For 16 crystals of three elements, the density and volume per atom were calculated at the r2SCAN level using the unnamed plane-wave code. The results are collected in the following table. The mean atomic mass is not a result of the calculations. It follows directly from the chemical formula.

| crystal | structure | density (g/cm³) | volume per atom (Å³) | mean atomic mass (u) |
|---|---|---|---|---|
| ZrAlPd3 | cubic perovskite | 8.0 | 18.2 | 87 |
| Ga4AsN3 | I-42m | 6.0 | 13.7 | 49 |
| La3ScAs4 | Pm-3m | 5.7 | 27.8 | 95 |
| Cd2SO | P-4m2 | 5.6 | 20.3 | 68 |
| In4SbAs3 | Pm | 5.6 | 30.1 | 101 |
| GaIn3As4 | Amm2 | 5.5 | 27.0 | 89 |
| Ga4Sb3P | P-43m | 5.3 | 26.5 | 84 |
| SrTiO3 | cubic perovskite | 5.1 | 11.9 | 37 |
| Zn2SeS | R3m | 4.8 | 21.1 | 60 |
| GaIn3P4 | Amm2 | 4.6 | 24.3 | 67 |
| Be4Te3S | P-43m | 4.6 | 20.4 | 56 |
| CsSnI3 | cubic perovskite | 4.3 | 48.2 | 126 |
| CsCaF3 | cubic perovskite | 4.1 | 18.5 | 46 |
| CsSnBr3 | cubic perovskite | 4.1 | 39.9 | 98 |
| Na2GaCd | P6_3/mmc | 3.8 | 24.8 | 57 |
| ZrSF6 | Fm-3m | 2.7 | 18.3 | 30 |

- The volume per atom and the mean atomic mass tend to rise together: where the volume per atom is larger, the mean atomic mass is usually higher too.
- An exception: Na2GaCd has a larger volume per atom than ZrAlPd3 (24.8 Å³ and 18.2 Å³), but the mean atomic mass of Na2GaCd, 57 u, is lower than that of ZrAlPd3, 87 u.
- The volume per atom is largest for CsSnI3 and smallest for SrTiO3, at 48.2 Å³ and 11.9 Å³ respectively.
- Split the table into the 3 crystals that contain caesium and the rest. The mean volume per atom is 35.5 Å³ for the first group and 21.9 Å³ for the second.